### Calculated mean nearest-neighbour distance, formation energy and density for crystals that contain tantalum

Here you will find calculated values of the mean nearest-neighbour distance, formation energy and density for 12 crystals that contain tantalum. The calculations were done with SCAN in VASP.

```
crystal	mean nearest-neighbour distance (Å)	formation energy (eV/atom)	density (g/cm³)
Ta2MoO8 (Cmm2)	1.85	-2.721	6.42
TaNbTe8 (P422)	2.87	-0.293	7.24
SrTaNO2 (P4mm)	2.08	-2.660	7.74
ZrTaCo4Si4 (Cmmm)	2.32	-0.619	8.12
TaNbP2 (Pmm2)	2.53	-1.000	8.87
TaCdO3 (cubic perovskite)	2.16	-2.188	8.97
TaAlRu (Amm2)	2.58	-0.416	11.34
TaNbC (P-3m1)	2.19	-0.583	11.38
Ta2SiC (Pmm2)	2.34	-0.131	11.74
TaN (WC type)	2.22	-1.291	15.16
Ta3Sb (Pm-3n)	2.70	-0.169	15.33
Ta7Ag (Im-3m)	2.82	0.120	16.47
```

Crystals with a higher formation energy mostly have a larger mean nearest-neighbour distance as well, though not in every case. TaNbC and TaNbP2 go against this tendency. The formation energy of TaNbC (−0.583 eV/atom) is higher than that of TaNbP2 (−1.000 eV/atom), yet its mean nearest-neighbour distance (2.19 Å) is smaller than the mean nearest-neighbour distance of TaNbP2 (2.53 Å). The mean nearest-neighbour distance ranges from 1.85 Å for Ta2MoO8 to 2.87 Å for TaNbTe8.